# Mean nearest-neighbour distance and density in a set of crystals of space group Pnma that contain arsenic

We calculated the mean nearest-neighbour distance and density of 11 crystals of space group Pnma that contain arsenic with PET-OMat-S, using UPET, and the results are collected in the table. Unlike the other columns, the mean atomic mass needs no calculation beyond the chemical formula.

| crystal | mean nearest-neighbour distance (Å) | mean atomic mass (u) | density (g/cm³) |
|---|---|---|---|
| CoPdAs | 2.386 | 80.09 | 9.649 |
| RuAs | 2.455 | 88.00 | 9.451 |
| Co2As | 2.312 | 64.26 | 8.913 |
| FeAs | 2.314 | 65.38 | 8.124 |
| MnAs | 2.362 | 64.93 | 7.621 |
| CrAs | 2.424 | 63.46 | 6.922 |
| CuAsS | 2.293 | 56.84 | 4.787 |
| ZnAsS | 2.384 | 57.45 | 4.202 |
| LiMnAsO4 | 1.854 | 28.69 | 3.939 |
| NaMnAsO4 | 1.877 | 30.98 | 3.844 |
| NaCaAsO4 | 1.909 | 28.86 | 3.223 |

There is a tendency here: where the mean nearest-neighbour distance is larger, the mean atomic mass is mostly higher as well. CrAs does not fit this tendency: its mean nearest-neighbour distance is larger than that of FeAs (2.424 Å against 2.314 Å), yet its mean atomic mass is lower (63.46 u against 65.38 u). The largest mean nearest-neighbour distance in the table belongs to RuAs, at 2.455 Å, and the smallest to LiMnAsO4, at 1.854 Å.